Calculated values of maximum atomic spin moment and maximum gap near the Fermi level for point defects in crystals that contain gallium

The table below lists the maximum atomic spin moment and maximum gap near the Fermi level of 9 point defects in crystals that contain gallium. All values were calculated with PW91 in GPAW. The structures used here come from an earlier relaxation with PBE.

| crystal | crystal structure | defect | max. spin moment of an atom (μB) | max. gap near the Fermi level (eV) |
|---|---|---|---|---|
| GaP | zinc blende | H interstitial, cell of 33 atoms | 0.1 | 1.07 |
| AlGa2N3 | P6_3mc | Pb-doped, cell of 36 atoms | 0.1 | 1.18 |
| Ga3AlN4 | Cm | Ga vacancy (site 3 of 6), cell of 31 atoms | 0.3 | 0.95 |
| Al3GaO6 | R-3 | Al vacancy (site 2 of 2), cell of 39 atoms | 0.3 | 3.95 |
| GaAlN2 | P-4m2 | Ge-doped, cell of 32 atoms | 0.1 | 0.91 |
| Al3Ga2InN6 | Cm | Ga vacancy (site 2 of 2), cell of 35 atoms | 0.2 | 1.36 |
| AlGaSbAs | R3m | Al-on-As antisite, cell of 28 atoms | 0.0 | 0.56 |
| Al2GaInO6 | R3 | Ga vacancy, cell of 39 atoms | 0.3 | 2.96 |
| Al3GaB2N6 | Cm | Al vacancy (site 2 of 3), cell of 35 atoms | 0.3 | 2.14 |

The maximum gap near the Fermi level is largest for the Al vacancy in Al3GaO6 (3.95 eV). It is smallest for the Al-on-As antisite in AlGaSbAs (0.56 eV). Crystals with a larger maximum gap near the Fermi level tend to have a larger maximum atomic spin moment as well. Compare the Ga vacancy in Al3Ga2InN6 with the Ga vacancy in Ga3AlN4. The maximum gap near the Fermi level is 1.36 eV for the Ga vacancy in Al3Ga2InN6 and 0.95 eV for the Ga vacancy in Ga3AlN4. The maximum atomic spin moment, however, is 0.2 μB for the Ga vacancy in Al3Ga2InN6 and 0.3 μB for the Ga vacancy in Ga3AlN4, so it is smaller for the Ga vacancy in Al3Ga2InN6.